For 7 crystals that contain germanium I calculated the minimum optical phonon frequency, minimum direct gap, density and maximum zone-centre phonon frequency without LO shift with PBE, using VASP 6.6.1. The results are in the table below.

| crystal | structure | min. optical phonon at Γ (cm⁻¹) | minimum direct gap (eV) | density (g/cm³) | max. phonon at Γ, no LO shift (cm⁻¹) |
|---|---|---|---|---|---|
| MoGePbO6 | P312 | −92.2 | 0.8 | 6.26 | 727 |
| TiGeO4 | P-42_1m | 20.2 | 1.5 | 4.99 | 773 |
| ZrHfGeO6 | P3m1 | 36.3 | 2.3 | 7.68 | 579 |
| ZnGeO2 | P3m1 | 53.6 | 0.5 | 4.51 | 515 |
| Si3Ge | P2_1/m | 71.7 | 0.3 | 3.08 | 487 |
| ScNbGe2O6 | Amm2 | 87.6 | 2.9 | 4.49 | 735 |
| Mg4SiGe | R-3m | 98.2 | 0.9 | 2.52 | 279 |

On the whole, minimum optical phonon frequency falls as density rises in this table, with some exceptions. One case against the trend: for ZrHfGeO6 the density is 7.68 g/cm³ and the minimum optical phonon frequency is 36.3 cm⁻¹, for MoGePbO6 the density is 6.26 g/cm³ and the minimum optical phonon frequency is −92.2 cm⁻¹. The higher density here comes with the higher minimum optical phonon frequency. Of all entries, ZrHfGeO6 has the highest density, at 7.68 g/cm³, and Mg4SiGe has the lowest, at 2.52 g/cm³.

A word on reading the table: negative values are imaginary frequencies, and a structure that has one is not stable in this form.